For 13 crystals that contain oxygen, the volume per atom and effective electron mass were computed at the LDA level in VASP 6.6.1 and are listed here.

```
crystal	volume per atom (Å³)	electron mass (mₑ)
KTi2AlO6 (Amm2)	15.44	2.1
Ba4Zr3PbO12 (Im-3m)	14.60	0.4
ScAgO2 (P3m1)	14.39	0.4
Sr2ZrHfO6 (Amm2)	13.66	0.7
BaNaZrNbO6 (F-43m)	13.29	0.5
Y2AlInO6 (R3)	11.95	0.4
ZrWO5 (Cc)	11.84	1.2
ZrTi3O8 (Cmmm)	10.69	0.9
GeSnO4 (Pmn2_1)	10.54	0.2
MgZn2CdO4 (I4/mmm)	10.34	0.2
ScGa3O6 (R3)	9.92	0.3
SiGe2SnO8 (Immm)	9.63	0.3
LiGaO2 (P4/mmm)	8.07	0.2
```

Crystals with a larger volume per atom mostly had a larger effective electron mass as well, though not in every case. The trend did not hold for Ba4Zr3PbO12 and ZrWO5: Ba4Zr3PbO12 had the larger volume per atom (14.60 Å³, against 11.84 Å³ for ZrWO5), but its effective electron mass, 0.4 mₑ, was smaller than that of ZrWO5, 1.2 mₑ.

ScAgO2 and ZrTi3O8 also went against the trend: ScAgO2 had the larger volume per atom (14.39 Å³ against 10.69 Å³), yet its effective electron mass was smaller than that of ZrTi3O8 (0.4 mₑ against 0.9 mₑ). Although their volumes per atom were close, 11.95 Å³ for Y2AlInO6 and 11.84 Å³ for ZrWO5, the effective electron mass differed clearly: 0.4 mₑ against 1.2 mₑ. The volume per atom ranged from 8.07 Å³ for LiGaO2 to 15.44 Å³ for KTi2AlO6.